Below are 7 crystals of space group Cm. Their band gaps were calculated using WC as implemented in PySCF 2.15.1. The geometries used here come from an earlier relaxation with r2SCAN. Unlike the other columns, the mean atomic mass comes straight from the formula rather than from the calculations.

\begin{tabular}{lrr}
\hline
crystal & band gap (eV) & mean atomic mass (u) \\
\hline
Zn2PbTe2Se & 0.38 & 112 \\
AlSbAsP & 0.00 & 64 \\
Si5GeSnPb & 0.00 & 67 \\
AlInAsP & 1.00 & 62 \\
Si3GeSnPb3 & 0.00 & 112 \\
B2SbAs & 0.59 & 55 \\
B2AsP & 0.96 & 32 \\
\hline
\end{tabular}

On the whole, the mean atomic mass is lower where the band gap is larger. One exception is Zn2PbTe2Se, whose band gap of 0.38 eV is larger than the 0.00 eV of AlSbAsP, whilst its mean atomic mass, 112 u, is higher than 64 u. Of the crystals listed, 3 contain lead. Their mean band gap is 0.13 eV, compared with 0.64 eV for the rest.